We compute the volume per atom and density of 8 crystals that contain aluminium with PBE, using the unnamed code, and collect the results in the table below. The mean atomic mass does not come from the calculations but follows directly from the formula.

| crystal | structure | volume per atom (Å³) | mean atomic mass (u) | density (g/cm³) |
|---|---|---|---|---|
| Al3Ga3Bi2As4 | Cm | 26.52 | 84.0 | 5.258 |
| Al2Ga3BiAs4 | R3m | 25.42 | 77.2 | 5.042 |
| AlIn3As2P2 | Pmm2 | 26.37 | 72.9 | 4.591 |
| AlIn | CsCl type | 22.53 | 70.9 | 5.226 |
| Ti2AlGa | Pmmm | 15.97 | 48.1 | 5.001 |
| ScAlIn2N4 | Pmmm | 11.63 | 44.7 | 6.383 |
| Al4CoRu | I4/mmm | 16.09 | 44.7 | 4.609 |
| Al2Ga3InN6 | P3m1 | 12.05 | 38.5 | 5.304 |

- The mean atomic mass and the volume per atom follow a common trend: where the mean atomic mass is higher, the volume per atom is usually larger too.
- Compared with AlIn3As2P2, Al2Ga3BiAs4 has a higher mean atomic mass (77.2 u against 72.9 u), yet a smaller volume per atom (25.42 Å³ against 26.37 Å³), contrary to the trend.
- With 26.52 Å³, Al3Ga3Bi2As4 reaches the largest volume per atom of the set. ScAlIn2N4 marks the other end with 11.63 Å³.
- The 3 crystals that contain arsenic have a mean volume per atom of 26.10 Å³, and the remaining ones a mean volume per atom of 15.65 Å³.

These calculations do not show whether all of these crystals can be made, and some of them exist only on paper.